### Calculated minimum optical phonon frequency, Young's modulus and bulk modulus for crystals of space group Pmmm that contain molybdenum

The minimum optical phonon frequency, Young's modulus and bulk modulus given here for 10 crystals of space group Pmmm that contain molybdenum are results of MACE-MPA-0 calculations carried out with MACE 0.3.16.

| crystal | min. optical phonon at Γ (cm⁻¹) | Young's modulus (GPa) | bulk modulus (GPa) |
|---|---|---|---|
| TiMoB4 | 206.13 | 553 | 292 |
| TaMoB4 | 71.80 | 462 | 271 |
| NbMoB4 | 105.99 | 419 | 268 |
| HfMoB4 | 124.53 | 451 | 256 |
| Co3Pt3Mo2 | 81.24 | 332 | 252 |
| NbCoRuMo | 48.18 | 173 | 225 |
| Co3Pd3Mo2 | 57.76 | 280 | 216 |
| TiAl2Mo | 85.96 | 139 | 176 |
| TaNbAl12Mo2 | 127.33 | 249 | 159 |
| NbWMo2Ge8 | 86.47 | 270 | 148 |

A tendency is seen for the bulk modulus to be higher in crystals whose Young's modulus is higher. NbWMo2Ge8 does not follow this tendency. Compared with NbCoRuMo, it has the higher Young's modulus (270 GPa against 173 GPa), but the lower bulk modulus (148 GPa against 225 GPa). A Young's modulus of 553 GPa is calculated for TiMoB4, the highest value in the table. The lowest, 139 GPa, belongs to TiAl2Mo. Averaged over the 4 crystals that contain boron, the Young's modulus is 471 GPa. Over the other crystals it is 240 GPa.